For 9 point defects in crystals that contain titanium, the outward shift of the neighbours and density of states near the Fermi level given here come from r2SCAN calculations run in VASP.

| crystal | crystal structure | defect | mean outward shift of neighbours (Å) | DOS within 0.4 eV of the Fermi level (states/eV per atom) |
|---|---|---|---|---|
| Ti3Au | Pm-3n | Ti vacancy, cell of 31 atoms | -0.022 | 1.089 |
| Ti4Si3Ge | Fmmm | Ge vacancy, cell of 31 atoms | -0.049 | 0.641 |
| TiFe2Sn | Heusler | Sn vacancy, cell of 31 atoms | -0.432 | 0.582 |
| HfTiNb2Si4 | R3m | Nb vacancy (site 1 of 2), cell of 31 atoms | -0.164 | 0.470 |
| TiSi | Pnma | Ti vacancy, cell of 31 atoms | -0.078 | 0.454 |
| TiN | rock salt | N vacancy, cell of 31 atoms | 0.074 | 0.421 |
| TiS | WC type | Ti-on-S antisite, cell of 36 atoms | 0.101 | 0.412 |
| HfTi2N3 | I4/mmm | Hf vacancy, cell of 29 atoms | 0.093 | 0.324 |
| TiBe12 | I4/mmm | Ti-on-Be antisite (12-fold site), cell of 26 atoms | 0.200 | 0.213 |

Crystals with a larger outward shift of the neighbours mostly have a lower density of states near the Fermi level, though not without exception. The tendency does not hold for the Ti vacancy in Ti3Au and the Nb vacancy in HfTiNb2Si4. With a larger outward shift of the neighbours (-0.022 Å against -0.164 Å), the Ti vacancy in Ti3Au still has a higher density of states near the Fermi level (1.089 states/eV per atom against 0.470 states/eV per atom). The densities of states near the Fermi level span 0.213 states/eV per atom (the Ti-on-Be antisite in TiBe12) to 1.089 states/eV per atom (the Ti vacancy in Ti3Au).